This table gives elastic constant C33 and Drude plasma energy for 9 crystals that contain indium. Calculations done in the unnamed code at the PBEsol level.

| crystal | C33 (GPa) | Drude plasma energy (eV) |
|---|---|---|
| In3NiAg (P3m1) | 188.16 | 5.3 |
| In2Rh (I4/mcm) | 156.26 | 6.6 |
| In2Ni (P4/mmm) | 170.91 | 6.6 |
| In2Cu2Au (P3m1) | 231.98 | 6.8 |
| InAg5 (R32) | 172.81 | 7.4 |
| In2CuAg (P3m1) | 119.30 | 8.1 |
| In2CuAu (P-3m1) | 146.67 | 8.1 |
| InAg2Sn (P4/mmm) | 106.73 | 8.4 |
| Mg3In2 (R-3m) | 72.06 | 8.7 |

Crystals with a higher elastic constant C33 mostly have a lower Drude plasma energy. Not without exceptions. Not all pairs follow. For InAg5, elastic constant C33 is 172.81 GPa and Drude plasma energy is 7.4 eV. For In2Rh, elastic constant C33 is 156.26 GPa and Drude plasma energy is 6.6 eV. So the higher elastic constant C33 comes with the higher Drude plasma energy here. For elastic constant C33, In2Cu2Au is at the top with 231.98 GPa and Mg3In2 at the bottom with 72.06 GPa.